# Films with (11-20) faces, calculated electron affinity, ionisation energy and band gap

For 10 films with (11-20) faces, electron affinity, ionisation energy and band gap were calculated with PBE+D3 using SIESTA. The results are tabulated below. The crystal structures were relaxed beforehand with PBE.

| crystal | crystal structure | film | electron affinity (eV) | ionisation energy (eV) | band gap (eV) |
|---|---|---|---|---|---|
| Na6BiSb(11-20) | P-6m2 | 5.4 Å | 1.89 | 2.531 | 0.64 |
| NaLaSeO(11-20) | R3m | 4.0 Å | 1.63 | 4.532 | 2.90 |
| AlInP2(11-20) | R3m | 6.1 Å | 4.70 | 5.317 | 0.62 |
| Ga5As3P2(11-20) | R3m | 8.0 Å | 3.80 | 5.005 | 1.20 |
| AlInO3(11-20) | R3c | 10.4 Å | 4.83 | 6.554 | 1.72 |
| Al2In3SbAs4(11-20) | R3m | 6.5 Å | 4.46 | 4.896 | 0.43 |
| Zn2TeS(11-20) | R3m | 6.2 Å | 3.23 | 5.429 | 2.20 |
| Cs3HBr2(11-20) | P-6m2 | 7.3 Å | 0.37 | 3.088 | 2.72 |
| Al2AsP(11-20) | R3m | 9.9 Å | 4.47 | 5.359 | 0.89 |
| Al2InN3(11-20) | P3m1 | 9.8 Å | 3.94 | 5.134 | 1.20 |

- Where the ionisation energy is higher, the electron affinity is mostly larger as well.
- The trend does not hold for Zn2TeS(11-20) and Al2In3SbAs4(11-20). With 5.429 eV against 4.896 eV, the ionisation energy of Zn2TeS(11-20) is higher, while its electron affinity, 3.23 eV against 4.46 eV, is smaller.
- Of the crystals listed, 5 contain aluminium. Their mean electron affinity is 4.48 eV, compared with 2.18 eV for the others.
- The electron affinity ranges from 0.37 eV for Cs3HBr2(11-20) to 4.83 eV for AlInO3(11-20).